## Values of band gap, ionisation energy and electron affinity for a set of films with (110) faces

All values in the table come from PBE calculations in VASP 6.6.1, and they cover the band gap, ionisation energy and electron affinity of 8 films with (110) faces. Before these calculations, I relaxed the structures with PBEsol.

| crystal | crystal structure | film | band gap (eV) | ionisation energy (eV) | electron affinity (eV) |
|---|---|---|---|---|---|
| ZnGeP2(110) | I-42d | 5.8 Å | 0.198 | 5.35 | 5.156 |
| GaP(110) | zinc blende | 5.8 Å | 0.368 | 5.36 | 4.994 |
| InAs(110) | zinc blende | 6.5 Å | 0.401 | 4.87 | 4.467 |
| SnSeS(110) | Imma | 8.0 Å | 0.732 | 5.78 | 5.047 |
| CuCl(110) | zinc blende | 5.6 Å | 1.508 | 5.30 | 3.797 |
| SiO2(110) | C222_1 | 13.1 Å | 1.734 | 6.46 | 4.724 |
| TiO2(110) | C2/m | 10.7 Å | 2.744 | 7.29 | 4.544 |
| BeO(110) | P4_2/mnm | 14.7 Å | 5.464 | 7.13 | 1.669 |

The highest ionisation energy belongs to TiO2(110) (7.29 eV), while InAs(110) has the lowest (4.87 eV). Where the band gap is larger, the ionisation energy tends to be higher too. InAs(110) doesn't follow this. Its band gap is larger than that of ZnGeP2(110) (0.401 eV against 0.198 eV), yet its ionisation energy, 4.87 eV, is lower than the 5.35 eV of ZnGeP2(110). On average, the ionisation energy is 6.96 eV for the 3 crystals that contain oxygen and 5.33 eV for the others.